# Calculated band gaps of crystals of three elements

For 10 crystals of three elements, the table gives the band gaps as calculated with r2SCAN+rVV10 in VASP 6.6.1. The crystal structures used here are relaxed beforehand with rVV10. The column for mean atomic mass comes from the formula alone.

| crystal | structure | mean atomic mass (u) | band gap (eV) |
|---|---|---|---|
| AlB3N4 | Amm2 | 14.43 | 3.0 |
| ZrSn3S8 | P-3m1 | 58.65 | 1.2 |
| Zr2SeS3 | P3m1 | 59.60 | 0.8 |
| GeSnSe2 | Pmn2_1 | 87.32 | 0.8 |
| Ge2TeSe | P2/m | 87.96 | 0.0 |
| ZrSn3Se8 | P-3m1 | 89.93 | 0.5 |
| Ge2Sb2Te5 | P-3m1 | 114.09 | 0.4 |
| IrOsSe4 | P2/m | 116.39 | 0.0 |
| GeSb2Te4 | R3m | 118.08 | 0.3 |
| ZrSn3Te8 | P-3m1 | 122.35 | 0.0 |

- Along ZrSn3S8 1.2 eV, ZrSn3Se8 0.5 eV, ZrSn3Te8 0.0 eV, where one element moves down its group, the band gap falls step by step.
- In most cases, a larger band gap goes together with a lower mean atomic mass.
- One departure is seen for Ge2Sb2Te5, whose band gap of 0.4 eV is larger than the 0.0 eV of Ge2TeSe, while its mean atomic mass of 114.09 u is higher than the 87.96 u of Ge2TeSe.